# Calculated outward shift of the neighbours, defect formation energy and maximum shift of a host atom of rubidium vacancies

The values in the table are the outward shift of the neighbours, defect formation energy and maximum shift of a host atom of 12 rubidium vacancies, each calculated with PBE in VASP.

```
crystal,crystal structure,defect,mean outward shift of neighbours (Å),defect formation energy (eV),max. shift of a host atom (Å)
RbClO3,R3m,"Rb vacancy, cell of 34 atoms",0.22,5.005,0.288
CsRbTeBr6,F-43m,"Rb vacancy, cell of 35 atoms",0.10,4.312,0.118
RbNbO3,P4mm,"Rb vacancy, cell of 29 atoms",0.08,3.607,0.159
Rb4TeS,R-3m,"Rb vacancy (4-fold site), cell of 23 atoms",0.09,2.523,0.299
RbLuSe2,R-3m,"Rb vacancy, cell of 27 atoms",0.01,2.521,0.130
RbFeTe2,C2/c,"Rb vacancy, cell of 31 atoms",0.05,2.248,0.226
Rb3AuO2,R-3c,"Rb vacancy, cell of 23 atoms",0.29,1.333,0.685
RbI,rock salt,"Rb vacancy, cell of 31 atoms",0.11,0.973,0.114
Rb6AsP,P-6m2,"Rb vacancy (next to 3 As, 1 P and 7 Rb), cell of 23 atoms",-0.21,0.505,0.758
Rb,P-1,"Rb vacancy (site 1 of 8), cell of 23 atoms",-0.14,0.216,0.469
CsRb,P4/mmm,"Rb vacancy, cell of 31 atoms",-0.03,0.205,0.172
RbF,P6_3/mmc,"Rb vacancy, cell of 31 atoms",0.23,0.183,0.249
```

No clear link between the defect formation energy and the outward shift of the neighbours emerged from these values.